Volume per atom and density in a set of elemental crystals

The table gives calculated volume per atom and density for 12 elemental crystals. The calculations were done in the unnamed plane-wave code at the PBE level.

\begin{tabular}{lrr}
\hline
crystal & volume per atom (Å³) & density (g/cm³) \\
\hline
Re (P-3m1) & 16.75 & 18.5 \\
Sn (Cmme) & 27.21 & 7.2 \\
Cs (R-3m) & 116.96 & 1.9 \\
Ti (Cmcm) & 17.39 & 4.6 \\
Os (R-3m) & 14.33 & 22.0 \\
Rb (C2/m) & 92.06 & 1.5 \\
Ca (Immm) & 42.35 & 1.6 \\
Re (Pm-3m) & 17.18 & 18.0 \\
Mn (bcc) & 10.94 & 8.3 \\
Hg (I4\_1/amd) & 28.96 & 11.5 \\
Cd (Fmmm) & 23.31 & 8.0 \\
Al (I4mm) & 16.93 & 2.6 \\
\hline
\end{tabular}

When we compare the volume per atom with the density, we see that a larger volume per atom usually comes with a lower density. This does not hold for Hg and Al, though: the volume per atom of Hg is larger (28.96 Å³ compared with 16.93 Å³), yet its density is higher than that of Al (11.5 g/cm³ compared with 2.6 g/cm³).

Hg takes up more volume per atom than Al but still has the higher density. The reason is the mean atomic mass: 201 u for Hg compared with 27 u for Al. Since density is this mass over the volume per atom, the heavier atoms win out. Cs comes out with the largest volume per atom in the table, 116.96 Å³, while Mn has the smallest, 10.94 Å³.